These 10 crystals of three elements are listed with their formation energy, density and mean nearest-neighbour distance, which we calculated with MACE-MPA-0 in MACE 0.3.16. The mean atomic mass is not a calculated result. It follows directly from the formula.

| crystal | structure | formation energy (eV/atom) | density (g/cm³) | mean atomic mass (u) | mean nearest-neighbour distance (Å) |
|---|---|---|---|---|---|
| Pt4Bi7Sb | R3 | -0.2857 | 12.47 | 197.1 | 2.788 |
| FeNi8Pt7 | Fmmm | -0.1066 | 14.85 | 118.2 | 2.604 |
| Ga3SbAs2 | P2/m | -0.0135 | 6.45 | 80.1 | 2.694 |
| Cd5HgS6 | P-3m1 | -0.4180 | 6.27 | 79.6 | 2.753 |
| InCuO | Cmme | -0.5407 | 6.09 | 64.8 | 2.035 |
| MgSnS2 | Pmmm | -0.8532 | 3.98 | 51.8 | 2.685 |
| Zn4S3O | Cm | -0.9170 | 4.31 | 46.7 | 2.176 |
| SiGe5P8 | Pm | 0.1665 | 3.36 | 45.6 | 2.321 |
| ScNbSi4 | I4/mmm | -0.1857 | 4.00 | 41.7 | 2.602 |
| Y2Ge2O7 | Fd-3m | -2.7581 | 5.72 | 39.6 | 2.002 |

Looking at density, the range runs from 3.36 g/cm³ for SiGe5P8 up to 14.85 g/cm³ for FeNi8Pt7. Crystals with a higher mean atomic mass tend to have a higher density as well, though not in every case. Compare MgSnS2 and Y2Ge2O7. The mean atomic mass of MgSnS2 is higher (51.8 u against 39.6 u), but its density is lower (3.98 g/cm³ against 5.72 g/cm³). Compared with Y2Ge2O7, MgSnS2 has heavier atoms but a lower density. Each atom in MgSnS2 takes up 21.62 Å³, against 11.48 Å³ in Y2Ge2O7. With density equal to mean atomic mass over volume per atom, the larger volume explains the result.